### Crystals that contain hafnium: mean nearest-neighbour distance and Drude plasma energy

The following table gives mean nearest-neighbour distance and Drude plasma energy for 13 crystals that contain hafnium. These are calculated values, obtained with VASP at the PBE+D3(BJ) level.

| crystal | structure | mean nearest-neighbour distance (Å) | Drude plasma energy (eV) |
|---|---|---|---|
| HfSnSe4 | P2/m | 2.69 | 1.8 |
| HfPtTe2Se2 | Pm | 2.62 | 1.8 |
| Hf2TeSe3 | P3m1 | 2.70 | 1.9 |
| HfTeS | P3m1 | 2.65 | 2.0 |
| ZrHfTe2Se2 | Pm | 2.73 | 2.0 |
| HfPdTe2Se2 | Pm | 2.63 | 2.2 |
| HfVSe4 | P2/m | 2.55 | 2.2 |
| Hf2TeSeS2 | P3m1 | 2.61 | 2.3 |
| HfMoTeS3 | P3m1 | 2.53 | 2.6 |
| HfPtTe4 | C2/m | 2.76 | 2.7 |
| HfTe2 | C2/m | 2.87 | 2.8 |
| HfTiTe4 | C2/m | 2.79 | 2.9 |
| HfTaSe4 | P2/m | 2.61 | 3.6 |

The mean nearest-neighbour distance hardly differs between HfPtTe2Se2 and HfTaSe4 (2.62 Å, 2.61 Å), whereas the Drude plasma energy does (1.8 eV, 3.6 eV). Comparing mean nearest-neighbour distance with Drude plasma energy across the table shows no obvious pattern.